**Table of maximum shift of a host atom, defect formation energy, density of states near the Fermi level and outward shift of the neighbours for point defects in crystals that contain cobalt**

In the following table you will find 8 point defects in crystals that contain cobalt together with their maximum shift of a host atom, defect formation energy, density of states near the Fermi level and outward shift of the neighbours. All of these numbers were calculated with PBE in VASP.

| crystal | crystal structure | defect | max. shift of a host atom (Å) | defect formation energy (eV) | DOS within 0.4 eV of the Fermi level (states/eV per atom) | mean outward shift of neighbours (Å) |
|---|---|---|---|---|---|---|
| HfCo2Si2 | I4/mmm | Si vacancy, −1.5% biaxial strain in the (001) plane, cell of 24 atoms | 0.2 | 3.3 | 0.708 | -0.1 |
| CoSi2 | I4/mmm | Si vacancy, −1.2% biaxial strain in the (001) plane, cell of 23 atoms | 0.0 | 2.4 | 0.446 | 0.0 |
| Co3NiSi8 | Pmmm | Si vacancy (next to 3 Co, 1 Ni and 6 Si), cell of 23 atoms | 0.1 | 2.1 | 0.347 | 0.0 |
| Al3Co | P4/mmm | Co vacancy, cell of 31 atoms | 0.1 | 1.4 | 0.493 | 0.0 |
| CoNi3Si8 | Pm-3m | Si vacancy, cell of 23 atoms | 0.1 | 1.4 | 0.281 | 0.0 |
| Al3Co2Ni | P-3m1 | Ni vacancy, cell of 35 atoms | 0.1 | 1.3 | 0.565 | -0.1 |
| Al5Co | P2/m | Al vacancy (next to 8 Al and 4 Co), +2% biaxial strain in the (001) plane, cell of 23 atoms | 0.5 | 0.5 | 0.469 | 0.0 |
| Al3CoPtRh | P4mm | Rh-on-Pt antisite, cell of 24 atoms | 0.0 | -0.3 | 0.417 | 0.0 |

As a tendency, the outward shift of the neighbours falls as the density of states near the Fermi level rises in this table. Of all the crystals here, the Si vacancy in HfCo2Si2 has the highest density of states near the Fermi level (0.708 states/eV per atom), while the Si vacancy in CoNi3Si8 has the lowest (0.281 states/eV per atom).